Densities of states near the Fermi level for crystals of space group P3m1 that contain platinum

The table lists the densities of states near the Fermi level of 6 crystals of space group P3m1 that contain platinum, calculated with LDA in SIESTA 5.4.2. The geometries used here were relaxed with r2SCAN in a separate step. The mean atomic mass is not a calculated result. It follows from the formula.

<table>
<tr><th>crystal</th><th>mean atomic mass (u)</th><th>DOS within 0.2 eV of the Fermi level (states/eV per atom)</th></tr>
<tr><td>CoPtMo2</td><td>111.5</td><td>1.05</td></tr>
<tr><td>CoPt2W2Si4</td><td>103.2</td><td>0.50</td></tr>
<tr><td>CoNi2Pt3Si3</td><td>94.0</td><td>0.46</td></tr>
<tr><td>Pd3Pt2Si3Ge2</td><td>93.9</td><td>0.40</td></tr>
<tr><td>Al6NiCuPt2</td><td>67.4</td><td>0.20</td></tr>
<tr><td>CoNiPtSi6</td><td>53.5</td><td>0.20</td></tr>
</table>

The mean density of states near the Fermi level is 0.29 states/eV per atom for the 3 crystals that contain nickel and 0.65 states/eV per atom for all others. The density of states near the Fermi level and the mean atomic mass tend to rise together: where the density of states near the Fermi level is higher, the mean atomic mass is usually higher.